The table lists the band gap, work function and surface energy of 13 films that contain sulfur, calculated with PBEsol in VASP.

| crystal | crystal structure | film | band gap (eV) | work function (eV) | surface energy (J/m²) |
|---|---|---|---|---|---|
| NbS2(101) | rutile | 8.7 Å | 0.0 | 5.303 | 0.497 |
| NiS(11-20) | NiAs type | 6.8 Å | 0.0 | 4.996 | 0.495 |
| KMnCuS2(100) | I-4m2 | 5.8 Å | 0.0 | 3.756 | 0.660 |
| CdS(110) | rock salt | 13.3 Å | 0.0 | 5.018 | 0.727 |
| V4GaS8(001) | F-43m | 14.3 Å | 0.0 | 5.170 | 0.432 |
| MgNi4S6(0001) | R-3 | 5.3 Å | 0.0 | 4.849 | 1.035 |
| Ti2SeS(100) | Imm2 | 4.9 Å | 0.0 | 3.973 | 1.474 |
| ZnNiS4(010) | P2_1/c | 5.7 Å | 0.0 | 5.091 | 0.335 |
| Bi2SO2(100) | I4/mmm | 5.7 Å | 0.0 | 4.306 | 0.904 |
| RuS2(110) | Pa-3 | 5.9 Å | 0.0 | 4.830 | 2.098 |
| RuSbS(001) | P2_1/c | 11.5 Å | 0.0 | 4.671 | 1.285 |
| ZnCuS2(11-20) | P3m1 | 3.7 Å | 0.0 | 5.824 | 0.479 |
| TaInS2(11-20) | P-6m2 | 8.2 Å | 0.0 | 4.157 | 1.325 |

The highest surface energy belongs to RuS2(110), the lowest to ZnNiS4(010). The work function tends to be smaller where the surface energy is higher. RuS2(110) runs against this: its surface energy is higher than that of KMnCuS2(100) (2.098 J/m² against 0.660 J/m²), but its work function is larger (4.830 eV against 3.756 eV).